Calculated band gap and volume per atom for crystals of space group P3m1

The table below lists the band gap and volume per atom of 8 crystals of space group P3m1, all calculated with PBE in the unnamed plane-wave code.

| crystal | band gap (eV) | volume per atom (Å³) |
|---|---|---|
| AlGa2As3 | 0.5 | 23.64 |
| SiGe5C6 | 2.1 | 11.92 |
| Sn4AsSe | 0.0 | 27.25 |
| Al3N | 0.0 | 14.29 |
| Zn2BeSe3 | 1.8 | 21.46 |
| Ga3InO3 | 0.0 | 16.93 |
| Al2InSb3 | 0.4 | 32.14 |
| Al3InSb4 | 0.5 | 31.62 |

For these crystals, the volume per atom and the band gap appear to vary independently of each other.